Values of density, Young's modulus, elastic constant C33 and elastic constant C13 calculated for crystals of space group R-3m that contain nitrogen

Listed below are the density, Young's modulus, elastic constant C33 and elastic constant C13 of 10 crystals of space group R-3m that contain nitrogen, as calculated with PET-MAD-S 1.6 using UPET.

| crystal | density (g/cm³) | Young's modulus (GPa) | C33 (GPa) | C13 (GPa) |
|---|---|---|---|---|
| Hf3Ti4N7 | 9.4 | 362.6 | 391 | 174.2 |
| ZrNb3N4 | 7.9 | 232.5 | 305 | 209.5 |
| Zr2Nb2CN3 | 7.5 | 338.6 | 402 | 170.1 |
| GeSn5N8 | 7.3 | 269.7 | 379 | 90.5 |
| Sc3In2N5 | 6.1 | 305.2 | 387 | 90.8 |
| GaAlN2 | 5.9 | 423.7 | 601 | 80.8 |
| Sc2Al2InN5 | 5.3 | 370.2 | 492 | 89.7 |
| YAl4N5 | 4.7 | 374.6 | 560 | 67.7 |
| ScAlN2 | 4.3 | 409.4 | 516 | 73.3 |
| Li7Ag2N3 | 3.7 | 94.8 | 246 | 16.1 |

The density is highest for Hf3Ti4N7 (9.4 g/cm³) and lowest for Li7Ag2N3 (3.7 g/cm³). The elastic constants C13 and densities in the table are broadly correlated: crystals with a higher elastic constant C13 mostly show a higher density. This trend is not followed by ZrNb3N4 and Hf3Ti4N7. For ZrNb3N4, the elastic constant C13 is 209.5 GPa and the density is 7.9 g/cm³, while for Hf3Ti4N7 they are 174.2 GPa and 9.4 g/cm³. Thus the elastic constant C13 of ZrNb3N4 is higher, but its density is lower. Averaged over the 4 crystals that contain aluminium, the density is 5.0 g/cm³. For the other crystals, the average is 7.0 g/cm³.